Calculated density of states near the Fermi level and Fermi velocity for crystals of space group P4/mmm

We calculated the density of states near the Fermi level and Fermi velocity of 20 crystals of space group P4/mmm with LDA, using GPAW 26.7.0. The results are collected in the table. The mean atomic mass in the table was taken from the formula, not calculated.

```
crystal,DOS within 0.2 eV of the Fermi level (states/eV per atom),mean Fermi velocity (×10⁵ m/s),mean atomic mass (u)
NbV3,1.704,3.6,61.43
V3W,1.355,4.1,84.17
VIr,1.057,4.7,121.58
NbAg2Rh,1.004,3.5,102.89
NbIr,0.785,6.4,142.56
NbAlCo2,0.692,4.0,59.44
In2CoNi,0.613,4.2,86.82
TaMoCN,0.595,5.7,75.73
TiVCN,0.515,5.0,31.21
Hg2TeSe,0.512,7.3,151.94
Nb2RuMo,0.465,4.1,95.71
CoRuSi2,0.444,4.0,54.04
Al2CoIr,0.355,3.5,76.28
LiPb,0.336,13.6,107.07
ZrHfN2,0.299,10.3,74.43
ZrTiCN,0.290,6.8,41.28
ZnNi,0.281,7.6,62.04
ZrTaC2,0.281,7.4,74.05
HfTiCN,0.279,7.0,63.09
HfTaC2,0.267,7.9,95.87
```

In most cases, the crystals with the higher density of states near the Fermi level showed the lower Fermi velocity. The trend did not hold for NbIr and Al2CoIr: NbIr had the higher density of states near the Fermi level (0.785 states/eV per atom, against 0.355 states/eV per atom for Al2CoIr), but its Fermi velocity, 6.4 ×10⁵ m/s, was higher than that of Al2CoIr, 3.5 ×10⁵ m/s. The highest density of states near the Fermi level in the table was found for NbV3, at 1.704 states/eV per atom. The lowest density of states near the Fermi level was that of HfTaC2, at 0.267 states/eV per atom. The mean density of states near the Fermi level was 1.158 states/eV per atom among the 4 crystals that contain vanadium and 0.469 states/eV per atom among the rest.